The following table gathers calculated maximum zone-centre phonon frequency without LO shift, Young's modulus and Poisson's ratio for 7 crystals that contain vanadium. The calculations were performed in UPET at the PET-OMAD-S level.

```
crystal       structure  max. phonon at Γ, no LO shift (cm⁻¹)  Young's modulus (GPa)  Poisson's ratio
Ti3VSi4              Pm                                 469.5                    245           0.2317
VWN2               Pmm2                                 611.4                    465           0.2701
VRuN             P4/nmm                                 598.4                    391           0.2805
V3Si              Pm-3n                                 353.2                    224           0.3018
Ti2VPd3Ge3         Amm2                                 269.8                    167           0.3283
TiVW2S8            Cmm2                                 472.1                    120           0.3292
TaV2        cubic Laves                                 386.7                    134           0.3753
```

The Poisson's ratio ranges from 0.2317 for Ti3VSi4 to 0.3753 for TaV2. The Poisson's ratio and the Young's modulus broadly move in opposite directions: where the one is higher, the other is usually lower. The tendency does not hold for VWN2 and Ti3VSi4. Although the Poisson's ratio of VWN2 is higher (0.2701 as against 0.2317), its Young's modulus of 465 GPa is higher than the 245 GPa of Ti3VSi4.